For 12 point defects in crystals that contain oxygen, maximum atomic spin moment and maximum gap near the Fermi level were calculated with PBEsol, using CP2K 2026.2. The table gives the results. The crystal structures were relaxed beforehand with PBE.

| crystal | crystal structure | defect | max. spin moment of an atom (μB) | max. gap near the Fermi level (eV) |
|---|---|---|---|---|
| HfGeO4 | I4_1/a | Nb-doped, cell of 24 atoms | 1.0 | 2.778 |
| Sr4TaAlO8 | C2/m | 6.25% N | 0.8 | 2.339 |
| TiO2 | Pnma | V-doped, cell of 24 atoms | 1.0 | 2.309 |
| Al2GaInO6 | R3 | Pb-doped, cell of 40 atoms | 0.4 | 1.478 |
| Lu2TaNbO8 | P2 | P-doped, cell of 24 atoms | 0.7 | 1.450 |
| AlIn3O6 | R3 | Zn-doped, cell of 40 atoms | 0.1 | 1.164 |
| Sr2VGaO6 | Fm-3m | Cl-doped, cell of 40 atoms | 1.0 | 1.044 |
| TaNbO5 | Pmm2 | O interstitial, cell of 29 atoms | 1.5 | 1.023 |
| NbAlPb2O6 | Pmm2 | 8.33% N | 0.7 | 0.632 |
| Ba2ZnHgO4 | P4/mmm | O vacancy (6-fold site), +2% biaxial strain in the (001) plane, cell of 31 atoms | 0.0 | 0.547 |
| La2AlFeO6 | R-3 | Fe-on-La antisite, cell of 40 atoms | 4.2 | 0.520 |
| WMoO6 | P4mm | O vacancy (next to 1 Mo), cell of 31 atoms | 0.0 | 0.285 |

No clear link between maximum gap near the Fermi level and maximum atomic spin moment appears here.